A comparison of crystals of space group Cmmm by volume per atom and electronic permittivity

I used the unnamed code with r2SCAN to calculate the volume per atom and electronic permittivity for 11 crystals of space group Cmmm. The table gives the values I obtained. Unlike the other columns, the mean atomic mass comes from the formula and not from the calculations.

```
crystal   volume per atom (Å³)  electronic relative permittivity  mean atomic mass (u)
La4TeSO4                 21.24                             5.651                 77.93
Ta2O5                    13.78                             4.885                 63.13
KTaO3                    13.37                             4.390                 53.61
BaSrO4                   15.37                             3.236                 48.16
SnSiO4                    9.85                             3.742                 35.13
BaMgC4                   19.65                             3.356                 34.95
SiGeO4                    8.53                             3.608                 27.45
SrMgC4                   17.04                             3.427                 26.66
TiSiO4                    9.09                             5.147                 23.32
CaMgC4                   15.12                             3.639                 18.74
MgBeC4                   11.34                             4.660                 13.56
```

I found the highest electronic permittivity for La4TeSO4, at 5.651, while the lowest belongs to BaSrO4, at 3.236. Comparing the electronic permittivity with the volume per atom, I did not see a consistent pattern in these crystals. A similar electronic permittivity does not mean a similar volume per atom here. SiGeO4 and CaMgC4 have electronic permittivities of 3.608 and 3.639, but volumes per atom of 8.53 Å³ and 15.12 Å³. For CaMgC4 3.639, SrMgC4 3.427, BaMgC4 3.356, where only one element changes down a group, I found that the electronic permittivity goes down with each step.